Listed below are 9 crystals of space group Amm2 with their mean nearest-neighbour distance, formation energy and density. These are calculated values, obtained with PBEsol in the unnamed code. The mean atomic mass is simply derived from the formula and is not a calculated result.

| crystal | mean nearest-neighbour distance (Å) | mean atomic mass (u) | formation energy (eV/atom) | density (g/cm³) |
|---|---|---|---|---|
| InAgSn | 2.98 | 114 | -0.0059 | 8.425 |
| Cd7HgTe2Se6 | 2.66 | 107 | -0.4680 | 6.013 |
| Ni5RhMo2 | 2.51 | 74 | -0.1009 | 10.249 |
| Si5Sn3 | 2.47 | 62 | 0.1452 | 4.140 |
| Ta5Nb3N8 | 2.19 | 81 | -1.2790 | 12.883 |
| SrTi2PbO6 | 2.01 | 49 | -2.8169 | 6.698 |
| Mg5ZnO6 | 2.01 | 24 | -2.4891 | 3.522 |
| Zn7CuO8 | 1.96 | 41 | -1.3094 | 5.757 |
| Li12Mn4SO11 | 1.89 | 18 | -1.7527 | 2.896 |

There is a general tendency for the mean atomic mass to be higher where the density is higher. For Ni5RhMo2 and Cd7HgTe2Se6 the tendency is reversed. The density is 10.249 g/cm³ for Ni5RhMo2 and 6.013 g/cm³ for Cd7HgTe2Se6, while the mean atomic mass is 74 u and 107 u, so that the mean atomic mass of Ni5RhMo2 is lower despite its higher density. One might expect Cd7HgTe2Se6 to be denser than Ni5RhMo2, since its atoms are heavier. They are, however, spread over more room (29.626 Å³ per atom against 11.914 Å³), and this accounts for its lower density. The 4 crystals that contain oxygen have a mean density of 4.718 g/cm³, the others one of 8.342 g/cm³. Of the crystals in the table, Ta5Nb3N8 has the highest density, at 12.883 g/cm³, and Li12Mn4SO11 has the lowest density, at 2.896 g/cm³.